**Ionisation energy, electron affinity and band gap of films with (010) faces**

Below are 9 films with (010) faces with their ionisation energy, electron affinity and band gap, calculated with PBEsol using GPAW 26.7.0 with local orbitals.

| crystal | crystal structure | film | ionisation energy (eV) | electron affinity (eV) | band gap (eV) |
|---|---|---|---|---|---|
| SnSiO4(010) | Pc | 10.7 Å | 7.8 | 4.98 | 2.8 |
| HfTiO4(010) | P2_1/m | 7.7 Å | 7.5 | 3.74 | 3.7 |
| Si2CN4(010) | P2_1/m | 5.5 Å | 5.8 | 3.60 | 2.2 |
| Al3InN4(010) | Cm | 6.4 Å | 5.7 | 3.86 | 1.8 |
| AlInP2(010) | Pmc2_1 | 20.8 Å | 5.3 | 3.90 | 1.4 |
| Ga3InSbAs3(010) | Cm | 8.3 Å | 4.8 | 3.87 | 1.0 |
| CuBiS2(010) | Pnma | 3.9 Å | 4.5 | 3.88 | 0.6 |
| GeSnN2(010) | Ima2 | 11.5 Å | 4.5 | 3.87 | 0.6 |
| Pb3SeS2(010) | Immm | 12.0 Å | 4.4 | 3.33 | 1.1 |

As a rule, a higher ionisation energy comes with a larger band gap here, with some exceptions. CuBiS2(010) and Pb3SeS2(010) go against this. CuBiS2(010) has the higher ionisation energy (4.5 eV against 4.4 eV), yet its band gap is smaller (0.6 eV against 1.1 eV).